The maximum shift of a host atom and gap between filled and empty levels given here for 10 point defects in crystals that contain molybdenum were calculated, with PBE as the method and GPAW as the code.

| crystal | crystal structure | defect | max. shift of a host atom (Å) | gap between filled and empty levels (eV) |
|---|---|---|---|---|
| W2MoS6 | – | S vacancy (next to 2 Mo and 1 W), sheet, cell of 26 atoms | 0.069 | 0.92 |
| WMoS4 | – | Mo vacancy, sheet, cell of 35 atoms | 0.080 | 0.21 |
| Mo3Se2S4 | – | Se vacancy, sheet, cell of 35 atoms | 0.102 | 1.03 |
| MoS2 | – | S-on-Mo antisite, sheet, cell of 36 atoms | 0.104 | 0.51 |
| WMo2Ge6 | C222 | W vacancy, cell of 35 atoms | 0.118 | 0.00 |
| MoTeS | – | Mo vacancy, sheet, cell of 35 atoms | 0.150 | 0.10 |
| MoSi2 | P6_222 | H interstitial, cell of 28 atoms | 0.150 | 0.00 |
| W2MoSi6 | C222 | H interstitial, cell of 37 atoms | 0.157 | 0.00 |
| WMoO6 | P4/n | Mo vacancy, cell of 31 atoms | 0.184 | 0.00 |
| TaMoSe2S2 | – | Mo-on-Se antisite, sheet, cell of 36 atoms | 0.343 | 0.00 |

The mean gap between filled and empty levels is 0.46 eV among the 6 crystals that contain sulfur and 0.00 eV among all others. As a rule, the gap between filled and empty levels tends to be smaller where the maximum shift of a host atom is larger. An example that does not fit is the Mo vacancy in MoTeS, whose maximum shift of a host atom (0.150 Å) is larger than that of the W vacancy in WMo2Ge6 (0.118 Å), although its gap between filled and empty levels (0.10 eV) is larger than that of the W vacancy in WMo2Ge6 (0.00 eV).